Crystals that contain platinum: density and mean nearest-neighbour distance

Calculated density and mean nearest-neighbour distance are given for 8 crystals that contain platinum, using SevenNet-0 as implemented in SevenNet. Mean atomic masses follow directly from the chemical formulae and were not computed.

| crystal | structure | density (g/cm³) | mean atomic mass (u) | mean nearest-neighbour distance (Å) |
|---|---|---|---|---|
| Mn2Ni9Pt | Cmmm | 10.029 | 69.4 | 2.4750 |
| Sc2Pt3Si2 | Pbam | 10.630 | 104.5 | 2.5477 |
| Fe2Ni2PdPt3 | Pmm2 | 14.078 | 115.1 | 2.5883 |
| NiPt | WC type | 15.624 | 126.9 | 2.6223 |
| Fe2PdPt | Cmcm | 12.420 | 103.3 | 2.6639 |
| MnPtSn | half-Heusler | 10.166 | 122.9 | 2.6944 |
| TaPt4 | I4/m | 19.953 | 192.3 | 2.8023 |
| LuPt3 | Cu3Au type | 18.627 | 190.1 | 2.8829 |

The largest mean nearest-neighbour distance in the table belongs to LuPt3 (2.8829 Å), the smallest to Mn2Ni9Pt (2.4750 Å). A higher mean atomic mass mostly goes with a larger mean nearest-neighbour distance, though not in every case. For Fe2Ni2PdPt3 and Fe2PdPt, the trend is reversed: 115.1 u against 103.3 u in mean atomic mass, but 2.5883 Å against 2.6639 Å in mean nearest-neighbour distance, so the mean nearest-neighbour distance of Fe2Ni2PdPt3 is smaller.